This entry collects the minimum optical phonon frequency, density and formation energy of 9 crystals of three elements. All values come from PET-MAD-S 1.6+D3(BJ) calculations run in UPET.

```
crystal	structure	min. optical phonon at Γ (cm⁻¹)	density (g/cm³)	formation energy (eV/atom)
ScAlN2	R-3m	249	4.311	-1.88
Al5AsN4	I-4	212	3.619	-1.22
TiSi4C5	R3m	121	3.399	-0.30
Ga2CdS4	spinel	76	4.542	-0.82
MgZnBr4	P2/m	71	4.431	-1.54
GaAlAs2	P3m1	69	4.540	-0.51
AlGaSe3	Cm	58	5.000	-0.76
SnPbP2	R3m	40	5.181	0.03
PaRbF6	Cmme	-83	4.882	-3.84
```

As a rule, though with exceptions, a crystal whose minimum optical phonon frequency is higher has a lower density. Compare ScAlN2 with TiSi4C5. The former has the higher minimum optical phonon frequency, 249 cm⁻¹ against 121 cm⁻¹, but its density is higher, 4.311 g/cm³ against 3.399 g/cm³. Averaged over the 4 crystals that contain aluminium, the minimum optical phonon frequency is 147 cm⁻¹, against 45 cm⁻¹ for the rest.

The phonon frequencies below include negative entries, which by convention mark imaginary modes and indicate that this form of the structure is not stable.